The table below lists the density, maximum atomic spin moment and mean nearest-neighbour distance of 10 crystals that contain iridium, as calculated with PBEsol in GPAW.

| crystal | density (g/cm³) | max. spin moment of an atom (μB) | mean nearest-neighbour distance (Å) |
|---|---|---|---|
| FeIr2Sn3 (Cmmm) | 11.706 | 1.669 | 2.674 |
| CoCuRhIr (P3m1) | 13.624 | 1.841 | 2.565 |
| CeIr3B2 (P6/mmm) | 15.299 | 0.307 | 2.367 |
| Mn3Ir3Sn2 (P4mm) | 13.792 | 2.725 | 2.664 |
| NbIr2MoSi2 (Pmc2_1) | 12.159 | 0.302 | 2.443 |
| MnIrSb (half-Heusler) | 11.206 | 3.117 | 2.609 |
| YCo3Ir2 (P6/mmm) | 12.183 | 1.416 | 2.564 |
| Co2RhIr (Cm) | 14.106 | 1.183 | 2.523 |
| Ba2SrIrO6 (Fm-3m) | 6.973 | 1.369 | 2.181 |
| CoIr2 (CdI2 type) | 18.868 | 1.423 | 2.563 |

At the upper end of the range, MnIrSb reaches a maximum atomic spin moment of 3.117 μB. At the lower end stands NbIr2MoSi2, with 0.302 μB. On the whole, maximum atomic spin moment and mean nearest-neighbour distance move in the same direction across the table, although individual crystals depart from this. The comparison of MnIrSb with FeIr2Sn3 runs against this tendency. Although the maximum atomic spin moment of MnIrSb is larger, at 3.117 μB compared with 1.669 μB, its mean nearest-neighbour distance of 2.609 Å is smaller than the 2.674 Å of FeIr2Sn3.